Calculations with PBEsol, carried out in VASP 6.6.1, gave the work function and density of states near the Fermi level of 8 films that contain titanium shown in the table.

```
crystal          crystal structure                     film  work function (eV)  DOS within 0.2 eV of the Fermi level (states/eV per atom)
TiSnSe(11-20)                 P3m1                    5.0 Å               4.156                                                        0.9
TiAl3Cu(11-20)                P3m1                    8.3 Å               4.163                                                        0.7
TiAl2(100)                    Cmmm                    9.8 Å               4.264                                                        0.7
TiSi(100)                        –  10 Å, Si at the surface               3.011                                                        0.6
TiIrO4(010)                 P2_1/c                    9.2 Å               6.617                                                        0.5
ZrTiSi4(010)                  Amm2                    9.0 Å               4.431                                                        0.5
TiPt4Si2Ge(100)                  –   7 Å, Ti at the surface               4.348                                                        0.4
Hf3Ti2C5(001)                    –  12 Å, Ti at the surface               4.920                                                        0.2
```

Of the crystals in the table, TiIrO4(010) had the largest work function (6.617 eV) and TiSi(100) the smallest work function (3.011 eV). In most cases, a larger work function was accompanied by a lower density of states near the Fermi level. For TiAl3Cu(11-20) and TiSi(100), the relation was reversed: TiAl3Cu(11-20) had the larger work function (4.163 eV, compared with 3.011 eV), yet its density of states near the Fermi level (0.7 states/eV per atom) was higher than that of TiSi(100) (0.6 states/eV per atom). The crystals TiAl2(100) and TiPt4Si2Ge(100) had nearly the same work function (4.264 eV and 4.348 eV) but clearly different values of density of states near the Fermi level (0.7 states/eV per atom and 0.4 states/eV per atom). The 3 crystals that contain silicon had a mean work function of 3.930 eV, compared with 4.824 eV for the remainder.